Mean nearest-neighbour distance, formation energy and density for a set of crystals that contain aluminium

VASP calculations at the r2SCAN level gave the mean nearest-neighbour distance, formation energy and density of 11 crystals that contain aluminium shown in the table. The mean atomic mass given in the table is obtained from the formula, not from the calculations.

```
crystal              mean nearest-neighbour distance (Å)  mean atomic mass (u)  formation energy (eV/atom)  density (g/cm³)
Al3In2SbAs4 (Cm)                                    2.52                  73.2                       −0.45              4.7
Al3Ga2In3N8 (Pm)                                    1.94                  42.3                       −0.77              5.6
AlIn7Sb7As (Pm)                                     2.75                 109.9                       −0.25              5.4
AlCuMo2Se8 (P2)                                     2.45                  76.2                       −0.34              6.2
Al4Ag3AuO8 (Imm2)                                   1.96                  47.3                       −2.22              7.1
AlInTl2Se4 (I-42m)                                  2.67                 108.3                       −0.78              6.5
Sr4AlGa3Ge4 (P-6m2)                                 2.78                  73.1                       −0.60              4.9
AlSbAsP (Cm)                                        2.46                  63.7                       −0.14              4.3
Al3InSbN3 (Pm)                                      1.98                  44.9                       −0.64              4.5
AlGa2In3Te6 (Cm)                                    2.95                 106.4                       −0.31              6.3
AlIn2BSb4 (Cm)                                      2.54                  94.3                        0.08              5.4
```

- For most crystals in the table, a higher mean atomic mass corresponds to a larger mean nearest-neighbour distance.
- AlIn2BSb4 has a higher mean atomic mass than Sr4AlGa3Ge4 (94.3 u against 73.1 u), but its mean nearest-neighbour distance is smaller (2.54 Å against 2.78 Å).
- The same kind of exception occurs for AlIn7Sb7As and AlGa2In3Te6. Although AlIn7Sb7As has the higher mean atomic mass of the two (109.9 u against 106.4 u), its mean nearest-neighbour distance is smaller: 2.75 Å against 2.95 Å.
- AlGa2In3Te6 has the largest mean nearest-neighbour distance (2.95 Å) and Al3Ga2In3N8 the smallest (1.94 Å).